The table lists the band gap and effective hole mass of 12 crystals that contain oxygen, calculated with r2SCAN in VASP 6.6.1. The geometries come from an earlier relaxation with PBEsol.

\begin{tabular}{lrrr}
\hline
crystal & structure & band gap (eV) & hole mass (mₑ) \\
\hline
Sr2TiPbO6 & P4/mmm & 1.6 & 1.3 \\
BaSrTiPbO6 & F-43m & 2.1 & 1.2 \\
PbTiO3 & I4/m & 2.6 & 1.1 \\
LiV2BiO7 & C2 & 2.6 & 1.4 \\
SrHfTiPbO6 & Pmmm & 2.7 & 0.5 \\
Mg4ZnCdO6 & P-3m1 & 2.8 & 1.4 \\
ZrSO & P2\_13 & 2.8 & 0.6 \\
CaMo2PbO8 & I-4 & 2.9 & 1.8 \\
SnSiO4 & Pnc2 & 3.2 & 1.9 \\
ZnGeBi2O6 & R3 & 3.5 & 1.8 \\
LaAlGa2O6 & R3 & 3.8 & 1.9 \\
SnPbB2O6 & R-3 & 3.9 & 1.9 \\
\hline
\end{tabular}

- Crystals with a larger effective hole mass tend to have a larger band gap as well.
- One counterexample is Sr2TiPbO6, whose effective hole mass of 1.3 mₑ is larger than that of SrHfTiPbO6 (0.5 mₑ), although its band gap, 1.6 eV, is smaller than the 2.7 eV of SrHfTiPbO6.
- The band gap ranges from 1.6 eV for Sr2TiPbO6 to 3.9 eV for SnPbB2O6.